## Computed maximum atomic spin moments across crystals of four elements

Here we look at 8 crystals of four elements. Their maximum atomic spin moments were calculated in SIESTA 5.4.2 with AM05, and the table below shows the results. All calculations start from structures that were relaxed with LDA in a previous step. The mean atomic mass in the table is not a result of the calculations, since it follows directly from the chemical formula.

| crystal | structure | mean atomic mass (u) | max. spin moment of an atom (μB) |
|---|---|---|---|
| TiMnPb2O6 | P4/mmm | 61.3 | 2.6 |
| Mn6ZnGeC2 | P4/mmm | 49.2 | 1.8 |
| In2CuGeO6 | P-6m2 | 46.2 | 0.0 |
| Sr2MnCoO6 | P4/mmm | 38.5 | 2.3 |
| Sr2TiMnO6 | P4/mmm | 37.4 | 2.5 |
| TiMnZn2O6 | P4/mmm | 33.0 | 2.4 |
| Ca2TiMnO6 | P4/mmm | 27.9 | 2.5 |
| Mg2TiMnO6 | P4/mmm | 24.7 | 2.5 |

The maximum atomic spin moment is largest for TiMnPb2O6, at 2.6 μB, and smallest for In2CuGeO6, at 0.0 μB. The maximum atomic spin moment and the mean atomic mass do not appear to be related in any clear way for these crystals. The 5 crystals that contain titanium have a mean maximum atomic spin moment of 2.5 μB, while the others average 1.4 μB.